### Computed bulk modulus and minimum direct gap for a set of crystals with the zinc-blende structure

The following values of bulk modulus and minimum direct gap for 9 crystals with the zinc-blende structure are calculated, not measured. The calculations used PBE+D3 as implemented in VASP 6.6.1.

\begin{tabular}{lrr}
\hline
crystal & bulk modulus (GPa) & minimum direct gap (eV) \\
\hline
AlSb & 52.79 & 1.39 \\
ZnSe & 63.99 & 1.30 \\
GaAs & 64.77 & 0.30 \\
AlAs & 70.53 & 1.90 \\
SnC & 129.31 & 0.67 \\
BAs & 134.80 & 3.27 \\
BP & 166.26 & 3.42 \\
SiC & 217.59 & 4.54 \\
BN & 379.46 & 8.82 \\
\hline
\end{tabular}

The largest minimum direct gap here belongs to BN (8.82 eV), and the smallest to GaAs (0.30 eV). Where the minimum direct gap is larger, the bulk modulus is usually higher too, although the relation is not strict. Compare AlSb and GaAs: the minimum direct gap is larger for AlSb (1.39 eV as opposed to 0.30 eV), yet the bulk modulus of AlSb is lower, at 52.79 GPa against 64.77 GPa. Along the series BAs 3.27 eV, AlAs 1.90 eV, GaAs 0.30 eV, in which one element is replaced by the next down its group, the minimum direct gap falls at each step. The 3 crystals that contain boron have a mean minimum direct gap of 5.17 eV. For the remainder the mean is 1.68 eV.